# Computed minimum direct gap and ionisation energy: films with (110) faces that contain germanium

Below are minimum direct gap and ionisation energy of 9 films with (110) faces that contain germanium. All values were calculated with LDA in VASP. Atomic positions and cells were first relaxed with PBEsol.

```
crystal	crystal structure	film	minimum direct gap (eV)	ionisation energy (eV)
SiGeO4(110)	I4_1md	8.6 Å	2.90	8.799
GeSnO4(110)	I4_1md	4.6 Å	2.03	8.498
In2Ge2O7(110)	C2/m	15.7 Å	1.72	7.706
GeSe2(110)	I-42d	12.2 Å	1.42	6.235
HfGeTe4(110)	Cmc2_1	3.8 Å	1.19	5.226
CdGeAs2(110)	I-42d	8.4 Å	0.77	5.163
SiGe(110)	zinc blende	5.9 Å, H-capped	1.44	4.819
GeSn(110)	zinc blende	8.6 Å, H-capped	0.70	4.619
GePbSeS(110)	Pmn2_1	7.6 Å	0.92	4.499
```

Where the ionisation energy is higher, the minimum direct gap is usually larger too. Compare HfGeTe4(110) and SiGe(110): the ionisation energy is higher for HfGeTe4(110) (5.226 eV, against 4.819 eV), but the minimum direct gap is smaller (1.19 eV, against 1.44 eV). Mean minimum direct gap: 2.22 eV for the 3 crystals that contain oxygen, 1.07 eV for the rest. Of all crystals here, SiGeO4(110) has the largest minimum direct gap and GeSn(110) the smallest.